Below are distance to the site's neighbours and change in volume per atom of 11 platinum-doped crystals. All values come from PBEsol calculations run in Quantum ESPRESSO 7.5.

```
crystal,crystal structure,defect,mean distance to neighbours (Å),change in volume (%)
MgRuSn4,I4/mcm,"Pt-doped, cell of 24 atoms",2.884,2.000
RbLiSe,P4/nmm,"Pt-doped, cell of 24 atoms",2.636,-0.275
LiPd,CsCl type,"Pt-doped, cell of 32 atoms",2.538,-0.284
Rh,fcc,"Pt-doped, cell of 27 atoms",2.695,0.404
PdF4,I4_1md,"Pt-doped, cell of 30 atoms",1.943,0.360
Rh2O3,R-3c,"Pt-doped, cell of 40 atoms",2.070,0.809
Pd,fcc,"Pt-doped, cell of 27 atoms",2.742,0.089
Li2MgSi,P-43m,"Pt-doped, cell of 32 atoms",2.572,-1.874
NiTe2,CdI2 type,"Pt-doped, cell of 27 atoms",2.670,1.284
AuPd,R-3m,"Pt-doped, +0.8% biaxial strain in the (0001) plane, cell of 32 atoms",2.819,0.032
AuSn,NiAs type,"Pt-doped, cell of 32 atoms",2.775,-0.757
```

Across these entries the change in volume per atom and the distance to the site's neighbours vary without a clear pattern between them. Averaged over the 3 crystals that contain lithium, the change in volume per atom is -0.811 %, against 0.528 % for the remaining ones.